Here are 12 crystals with the rock-salt structure with their Fermi velocity, shear modulus and bulk modulus. These values come from r2SCAN calculations run in the unnamed code.

```json
[
  {"crystal": "SnSb", "mean Fermi velocity (×10⁵ m/s)": 14.468, "shear modulus (GPa)": 31, "bulk modulus (GPa)": 57.66},
  {"crystal": "ScBi", "mean Fermi velocity (×10⁵ m/s)": 6.265, "shear modulus (GPa)": 37, "bulk modulus (GPa)": 63.66},
  {"crystal": "YTe", "mean Fermi velocity (×10⁵ m/s)": 7.999, "shear modulus (GPa)": 26, "bulk modulus (GPa)": 66.26},
  {"crystal": "SnAs", "mean Fermi velocity (×10⁵ m/s)": 15.259, "shear modulus (GPa)": 36, "bulk modulus (GPa)": 72.55},
  {"crystal": "SnP", "mean Fermi velocity (×10⁵ m/s)": 14.185, "shear modulus (GPa)": 40, "bulk modulus (GPa)": 81.51},
  {"crystal": "YSe", "mean Fermi velocity (×10⁵ m/s)": 8.569, "shear modulus (GPa)": 35, "bulk modulus (GPa)": 84.48},
  {"crystal": "LaS", "mean Fermi velocity (×10⁵ m/s)": 7.277, "shear modulus (GPa)": 42, "bulk modulus (GPa)": 84.56},
  {"crystal": "CeS", "mean Fermi velocity (×10⁵ m/s)": 1.345, "shear modulus (GPa)": 56, "bulk modulus (GPa)": 90.27},
  {"crystal": "AlP", "mean Fermi velocity (×10⁵ m/s)": 6.383, "shear modulus (GPa)": 55, "bulk modulus (GPa)": 110.37},
  {"crystal": "TiAs", "mean Fermi velocity (×10⁵ m/s)": 4.502, "shear modulus (GPa)": 73, "bulk modulus (GPa)": 124.75},
  {"crystal": "SnN", "mean Fermi velocity (×10⁵ m/s)": 8.404, "shear modulus (GPa)": 54, "bulk modulus (GPa)": 148.31},
  {"crystal": "VN", "mean Fermi velocity (×10⁵ m/s)": 4.458, "shear modulus (GPa)": 176, "bulk modulus (GPa)": 338.38}
]
```

On the whole, shear modulus and Fermi velocity move in opposite directions here. Where the shear modulus is higher, the Fermi velocity is usually lower. For SnAs and YTe, the shear modulus is 36 GPa and 26 GPa, and the Fermi velocity is 15.259 ×10⁵ m/s and 7.999 ×10⁵ m/s. Here the crystal with the higher shear modulus has the higher Fermi velocity, against the tendency. If you take the 4 entries that contain tin, their Fermi velocity averages 13.079 ×10⁵ m/s. For the others the average is 5.850 ×10⁵ m/s. In this set, SnAs has the highest Fermi velocity, 15.259 ×10⁵ m/s, and CeS the lowest, 1.345 ×10⁵ m/s. Along SnN 8.404 ×10⁵ m/s, SnP 14.185 ×10⁵ m/s, SnAs 15.259 ×10⁵ m/s, SnSb 14.468 ×10⁵ m/s, where only one element changes down a group, the Fermi velocity is not monotonic.